Here are 11 crystals of space group P3m1, each with its density, density of states near the Fermi level, formation energy and volume per atom. The numbers come from calculations with PBE, run in VASP.

| crystal | density (g/cm³) | DOS within 0.2 eV of the Fermi level (states/eV per atom) | formation energy (eV/atom) | volume per atom (Å³) |
|---|---|---|---|---|
| TaWMoN3 | 13.218 | 0.500 | −0.501 | 10.5 |
| HfTiTaN3 | 11.614 | 0.391 | −1.454 | 10.7 |
| TaMoCN | 11.634 | 0.277 | −0.441 | 10.8 |
| ZrNbC | 7.018 | 1.014 | −0.562 | 15.5 |
| AlGa3As2N2 | 4.981 | 0.146 | −0.186 | 17.3 |
| GaSbAsN | 5.646 | 0.300 | 0.288 | 20.6 |
| InAgAu2Sn | 10.789 | 0.337 | −0.102 | 22.6 |
| Al3Sb2N | 4.078 | 0.237 | 0.006 | 23.0 |
| CaAl2InAs | 3.837 | 0.393 | −0.252 | 24.6 |
| InAuS2 | 5.803 | 0.176 | −0.239 | 26.9 |
| Ge3Pb | 6.146 | 0.169 | 0.197 | 28.7 |

GaSbAsN has the highest formation energy in the table. The lowest belongs to HfTiTaN3. As a rule, the volume per atom is larger where the formation energy is higher. GaSbAsN and InAuS2 break the pattern. The formation energy of GaSbAsN, 0.288 eV/atom, is higher than the −0.239 eV/atom of InAuS2. Even so, its volume per atom is smaller: 20.6 Å³ against 26.9 Å³.